## Table of formation energy and net spin moment per atom: crystals that contain iron

I computed the formation energy and net spin moment per atom for 13 crystals that contain iron with PBE, using VASP, and collect the results in the following table.

```
crystal,structure,formation energy (eV/atom),net moment per atom (μB)
K2Fe12P7,P-6,-0.308,0.51
Fe8Si6GeSn,R3,-0.297,0.50
Fe7Co5NiPt,Amm2,-0.027,2.10
LuFe2Co2Pb2,Pnnm,0.189,0.97
BaFe9Sn4,I4/mcm,0.019,1.44
Al5FeNiCu3,Cm,-0.217,0.00
YFe4Ge2,Pnnm,-0.325,1.18
Fe3NiSb7As,Pm,-0.089,0.15
Rb2Zn4FeSb4,Cmcm,-0.123,0.00
La2Sc2FeRh,Pnma,-0.245,0.00
MnFe3,C2/m,0.050,0.00
V2FeNi6Mo4,R-3m,-0.062,0.00
V2Fe3C2,C2/c,-0.173,0.00
```

The formation energy and the net spin moment per atom do not appear to be related in any clear way here.